**Table of density of states near the Fermi level and maximum zone-centre phonon frequency without LO shift for crystals that contain iron**

Below you will find 7 crystals that contain iron, each with its density of states near the Fermi level and maximum zone-centre phonon frequency without LO shift as calculated in CP2K 2026.2 with PBE.

| crystal | structure | DOS within 0.2 eV of the Fermi level (states/eV per atom) | max. phonon at Γ, no LO shift (cm⁻¹) |
|---|---|---|---|
| FeNi | CsCl type | 1.50 | 216.0 |
| AlFe | CsCl type | 1.11 | 349.9 |
| AlFe2W | Heusler | 0.77 | 343.0 |
| BaHfFe2Si2 | P4mm | 0.74 | 397.8 |
| FeCoN2 | P-4m2 | 0.66 | 655.2 |
| Ga2FeAu | P4/mmm | 0.54 | 225.7 |
| TiFe | CsCl type | 0.29 | 243.8 |

If you sort the crystals by maximum zone-centre phonon frequency without LO shift, the density of states near the Fermi level jumps around without any clear trend.